I computed the formation energies for 11 crystals that contain sulfur with RPA@r2SCAN, using VASP 6.6.1, and collect the results in the following table. I took the crystal structures from earlier relaxations with r2SCAN. The mean atomic mass is not a result of my calculations. It follows directly from the formula.

```
crystal     structure  formation energy (eV/atom)  mean atomic mass (u)
Ta2S5            Cmmm                       -0.74                 74.60
NbS         NiAs type                       -1.16                 62.48
Al4Te3S         Pm-3m                       -0.34                 65.35
PtS       zinc blende                        0.13                113.57
AgGaS2           R-3m                       -0.57                 60.43
LiIrS2          P-3m1                       -0.91                 65.82
TiS2           rutile                       -1.37                 37.33
Pb2Se3S          Fmm2                       -0.43                113.90
PtS          P4_2/mmc                       -0.50                113.57
Li2CuPS4          I-4                       -0.92                 29.58
TlCuS2          P-4m2                       -0.34                 83.01
```

Among these crystals, the formation energy of PtS (zinc blende) is highest, at 0.13 eV/atom, while that of TiS2 is lowest, at -1.37 eV/atom. In most cases, the crystal with the higher formation energy also has the higher mean atomic mass. The tendency does not hold for Al4Te3S and PtS (P4_2/mmc): although the formation energy of Al4Te3S (-0.34 eV/atom) is higher than that of PtS (P4_2/mmc) (-0.50 eV/atom), the mean atomic mass of Al4Te3S (65.35 u) is lower than that of PtS (P4_2/mmc) (113.57 u). The formation energy is nearly the same for LiIrS2 and Li2CuPS4 (-0.91 eV/atom and -0.92 eV/atom), yet their mean atomic masses differ clearly: 65.82 u and 29.58 u.